## Calculated maximum gap near the Fermi level, change in volume per atom and distance to the site's neighbours of point defects in crystals that contain tungsten

The table covers 8 point defects in crystals that contain tungsten. Each row gives maximum gap near the Fermi level, change in volume per atom and distance to the site's neighbours as calculated with PBE, using VASP 6.6.1.

| crystal | crystal structure | defect | max. gap near the Fermi level (eV) | change in volume (%) | mean distance to neighbours (Å) |
|---|---|---|---|---|---|
| WSBr | F-43m | 25% Te | 0.3 | 2.562 | 2.8205 |
| ZnCdW2O8 | P2 | 6.25% N | 1.8 | 1.343 | 2.1989 |
| Li2HfWO6 | R3 | Na-doped, cell of 40 atoms | 2.9 | 2.190 | 2.1966 |
| WO3 | Cmcm | 25% Ta, +2.4% biaxial strain in the (010) plane | 1.5 | 0.233 | 1.9966 |
| Li2TiWO6 | R3 | Mo-doped, cell of 40 atoms | 2.7 | 0.023 | 1.9504 |
| WMoO6 | Amm2 | Ta-doped, cell of 32 atoms | 1.3 | 0.130 | 1.9176 |
| SrCaW2O8 | I-4 | Ta-doped, cell of 24 atoms | 4.0 | -0.172 | 1.8808 |
| BaCaW2O8 | I-4 | N-doped, cell of 24 atoms | 2.7 | 0.937 | 1.8663 |

As a rule, though not a strict one, a crystal with a larger change in volume per atom also has a larger distance to the site's neighbours. Against this tendency, N-doped BaCaW2O8 has a larger change in volume per atom than Mo-doped Li2TiWO6 (0.937 % against 0.023 %) and yet a smaller distance to the site's neighbours (1.8663 Å against 1.9504 Å). The change in volume per atom ranges from -0.172 % for Ta-doped SrCaW2O8 up to 2.562 % for WSBr with 25% Te.